### Comparing mean nearest-neighbour distance, density and formation energy across crystals that contain cadmium

We use MACE with MACE-MPA-0 to calculate the mean nearest-neighbour distance, density and formation energy of 15 crystals that contain cadmium. The table shows the results. The column for mean atomic mass needs no calculation, since the formula alone determines it.

| crystal | mean nearest-neighbour distance (Å) | density (g/cm³) | formation energy (eV/atom) | mean atomic mass (u) |
|---|---|---|---|---|
| MgSc4CdO8 (F-43m) | 2.102 | 4.122 | −3.192 | 32 |
| Mg3Zn2CdO6 (Pm) | 2.009 | 4.389 | −2.071 | 34 |
| MgCdO2 (Pm) | 2.044 | 4.820 | −1.911 | 42 |
| MgCdGeSnO6 (R3) | 1.992 | 6.219 | −1.851 | 42 |
| MgZn4CdO6 (P3m1) | 2.015 | 5.239 | −1.679 | 41 |
| ZnCd5O6 (C2/m) | 2.298 | 7.682 | −1.175 | 60 |
| MgZn8CdSe10 (P3m1) | 2.505 | 4.868 | −0.759 | 72 |
| Zn5CdSeS5 (P3m1) | 2.383 | 4.316 | −0.754 | 57 |
| Zn2CdS3 (I-4m2) | 2.402 | 4.255 | −0.746 | 57 |
| CdPb2TeSe2 (Imm2) | 2.960 | 7.537 | −0.470 | 135 |
| InCd2Pd (F-43m) | 2.956 | 9.314 | −0.148 | 112 |
| MnCd2Rh (Heusler) | 2.821 | 9.195 | 0.025 | 96 |
| Cd7Pb (P4/mmm) | 3.183 | 8.507 | 0.029 | 124 |
| CdPb3 (Cu3Au type) | 3.475 | 10.266 | 0.033 | 184 |
| Cs2CdFeGe6N6 (Fm-3m) | 2.113 | 3.077 | 0.650 | 60 |

The highest density we find is that of CdPb3, 10.266 g/cm³, and the lowest density is that of Cs2CdFeGe6N6, 3.077 g/cm³. Most crystals follow one pattern here: the higher the density, the higher the mean atomic mass. Compared with Cs2CdFeGe6N6, MgZn4CdO6 goes against the trend. It has a higher density, 5.239 g/cm³ instead of 3.077 g/cm³, and still its mean atomic mass of 41 u is lower than the 60 u of Cs2CdFeGe6N6. The larger volume per atom of Cs2CdFeGe6N6 accounts for its lower density. It amounts to 32.174 Å³, compared with 13.055 Å³ for MgZn4CdO6. Because density is mean atomic mass over volume per atom, this outweighs the heavier atoms of Cs2CdFeGe6N6. Averaged over the 3 crystals that contain lead, the density is 8.770 g/cm³. For the remaining crystals, the mean is 5.625 g/cm³. With a density of 7.682 g/cm³ for ZnCd5O6 and 7.537 g/cm³ for CdPb2TeSe2, the two crystals are almost equal in this respect, yet the mean atomic mass is 60 u for ZnCd5O6 and 135 u for CdPb2TeSe2.